# Films with (110) faces: work function and density of states near the Fermi level

Calculations with WC in GPAW 26.7.0 gave the work function and density of states near the Fermi level of 14 films with (110) faces, which are collected in the table. The crystal structures had been relaxed beforehand with a different method, PBEsol.

| crystal | crystal structure | film | work function (eV) | DOS within 0.2 eV of the Fermi level (states/eV per atom) |
|---|---|---|---|---|
| AlGaAu(110) | – | 11 Å, Al at the surface | 4.6 | 0.310 |
| ZrN(110) | rock salt | 9.6 Å | 2.6 | 0.327 |
| K2AuHg3(110) | – | 9 Å, Au at the surface | 3.0 | 0.336 |
| Si(110) | I4_1/amd | 21.9 Å | 4.8 | 0.387 |
| LaLuSe2(110) | – | 8 Å, Lu at the surface | 3.4 | 0.647 |
| FeCo(110) | – | 10 Å, Co at the surface | 5.0 | 0.687 |
| W(110) | bcc | 11.2 Å | 4.8 | 0.696 |
| FeCoSi4(110) | – | 8 Å, Co at the surface | 4.9 | 0.767 |
| ZrCdAu(110) | – | 10 Å, Cd at the surface | 4.2 | 0.853 |
| MnZn(110) | CsCl type | 8.3 Å | 4.7 | 0.935 |
| Al4Co3(110) | C2/m | 10.9 Å | 4.4 | 0.981 |
| Mo(110) | bcc | 4.4 Å | 4.5 | 1.020 |
| ScAl(110) | CsCl type | 7.1 Å | 4.0 | 1.043 |
| WP(110) | I4_1md | 3.4 Å | 4.6 | 1.052 |

A plot of the work function against the density of states near the Fermi level for these crystals would show no clear trend. Among these crystals the work function is largest for FeCo(110) (5.0 eV) and smallest for ZrN(110) (2.6 eV). For the 3 entries that contain cobalt, the mean work function comes to 4.8 eV. The rest of the table averages 4.1 eV.